# Exercise on crystals of space group P6_3/mmc that contain molybdenum: maximum zone-centre phonon frequency without LO shift, band gap, shear modulus and longitudinal speed of sound

The table below lists the maximum zone-centre phonon frequency without LO shift, band gap, shear modulus and longitudinal speed of sound of 8 crystals of space group P6_3/mmc that contain molybdenum, all calculated with PBEsol in VASP.

| crystal | max. phonon at Γ, no LO shift (cm⁻¹) | band gap (eV) | shear modulus (GPa) | longitudinal speed of sound (km/s) |
|---|---|---|---|---|
| MoN2 | 1138 | 1.078 | 219.5 | 9.4 |
| MoB2 | 770 | 0.000 | 226.4 | 9.3 |
| CaMoN2 | 752 | 0.000 | 161.5 | 8.6 |
| MoC | 688 | 0.000 | 89.1 | 7.3 |
| ZnMoN2 | 723 | 0.225 | 114.2 | 7.3 |
| Co2Mo | 420 | 0.000 | 137.0 | 6.8 |
| K3Mo2ClO7 | 968 | 3.317 | 10.9 | 3.6 |
| K3Mo2IO7 | 945 | 2.809 | 8.4 | 3.2 |

No crystal in the table exceeds MoB2 in shear modulus (226.4 GPa), and none falls below K3Mo2IO7 (8.4 GPa). Crystals with a higher shear modulus mostly have a higher longitudinal speed of sound as well, although this is a tendency rather than a strict rule. A counterexample is found in Co2Mo and MoC: 137.0 GPa against 89.1 GPa in shear modulus, so Co2Mo has the higher shear modulus, but 6.8 km/s against 7.3 km/s in longitudinal speed of sound, so its longitudinal speed of sound is lower.